The following table holds band gap and density of 7 crystals that contain phosphorus, as computed with revPBE in the unnamed plane-wave code. We take the mean atomic mass from the formula, not from the calculations.

| crystal | band gap (eV) | density (g/cm³) | mean atomic mass (u) |
|---|---|---|---|
| MoP (WC type) | 0.0 | 7.183 | 63 |
| Al3As2P (Cmc2_1) | 1.9 | 3.159 | 44 |
| In2SbP (P-4m2) | 0.0 | 4.963 | 96 |
| In2AsP (P-4m2) | 0.0 | 4.863 | 84 |
| In2PN (P-4m2) | 0.0 | 5.364 | 69 |
| GaAlP2 (P3m1) | 1.5 | 3.101 | 40 |
| AlP (wurtzite) | 2.0 | 2.271 | 29 |

Among these crystals, MoP shows the highest density (7.183 g/cm³), while AlP shows the lowest (2.271 g/cm³). The table shows the density mostly running against the band gap: larger band gap, lower density.

Not every pair follows the pattern. For Al3As2P and GaAlP2, the band gaps are 1.9 eV and 1.5 eV, so Al3As2P has the larger band gap, yet the densities are 3.159 g/cm³ and 3.101 g/cm³, and the density of Al3As2P is the higher one. Mean density: 2.844 g/cm³ for the 3 crystals that contain aluminium, 5.593 g/cm³ for all others.